This brief covers 9 crystals of four elements. The bulk modulus and Young's modulus in the table come from my PET-OMat-S calculations in UPET. Unlike the other columns, the mean atomic mass follows from the formula alone.

| crystal | structure | bulk modulus (GPa) | mean atomic mass (u) | Young's modulus (GPa) |
|---|---|---|---|---|
| ZnAlPdPt5 | I2_12_12_1 | 193 | 146.8 | 165 |
| Li2La2GaIn11 | Fmm2 | 44 | 101.5 | 50 |
| Y4CdAs4S | R3m | 45 | 80.0 | 18 |
| AlGa3Sb2P2 | Fmm2 | 57 | 67.7 | 88 |
| Mg3SnTe2S2 | P4/mmm | 47 | 63.9 | 68 |
| MnFeNi2Ge2 | P-6m2 | 131 | 62.2 | 135 |
| Ti8Mn4Be3Os | Pm-3m | 155 | 51.2 | 171 |
| Si8GeSn2C | Cm | 68 | 45.6 | 99 |
| Li4Mn4As3P | P4mm | 65 | 41.9 | 93 |

As a rule, the bulk modulus is higher where the Young's modulus is higher, with some exceptions. Compare Li2La2GaIn11 with Y4CdAs4S: Li2La2GaIn11 has the higher Young's modulus (50 GPa versus 18 GPa), but a bulk modulus (44 GPa) that is lower than that of Y4CdAs4S (45 GPa). For bulk modulus, the range runs from 44 GPa for Li2La2GaIn11 up to 193 GPa for ZnAlPdPt5.

I cannot tell from these calculations whether all the crystals listed can be made. Some of them exist only on paper.